Each of the 15 films with (100) faces in the table was calculated with MACE-MPA-0 in MACE 0.3.16, and the rows give the resulting surface energy and mean nearest-neighbour distance.

| crystal | crystal structure | film | surface energy (J/m²) | mean nearest-neighbour distance (Å) |
|---|---|---|---|---|
| Ti2NiIrSi2(100) | Pmn2_1 | 3.7 Å | 2.19 | 2.40 |
| Ru2SiGe(100) | P2_1 | 4.8 Å | 1.64 | 2.45 |
| In2CuAgS4(100) | I-4 | 5.6 Å | 0.68 | 2.33 |
| HfCdAs2O8(100) | I-4m2 | 6.9 Å | 0.33 | 1.81 |
| CoRuSi2(100) | P2_1 | 13.7 Å | 2.37 | 2.32 |
| TiO2(100) | Pbcn | 9.1 Å | 1.00 | 1.84 |
| AlGaO3(100) | C2/m | 17.3 Å | 0.63 | 1.86 |
| LaZnPO(100) | P4/nmm | 10.0 Å | 0.90 | 2.36 |
| GaInP2(100) | Pmn2_1 | 4.0 Å | 0.54 | 2.37 |
| Al2Ni(100) | C2/m | 12.8 Å | 1.05 | 2.51 |
| LiInO2(100) | I4_1/amd | 8.7 Å | 0.70 | 2.16 |
| KIn4(100) | I4/mmm | 9.9 Å | 0.38 | 3.16 |
| Sr2HfRuO6(100) | I4/m | 11.2 Å | 1.16 | 2.10 |
| SiGeO4(100) | Cmmm | 15.2 Å | 1.13 | 1.80 |
| Ti4CN(100) | C2/m | 4.5 Å | 1.98 | 2.11 |

The mean nearest-neighbour distance and the surface energy show no clear relation in this table. The largest mean nearest-neighbour distance in this set belongs to KIn4(100) (3.16 Å) and the smallest to SiGeO4(100) (1.80 Å).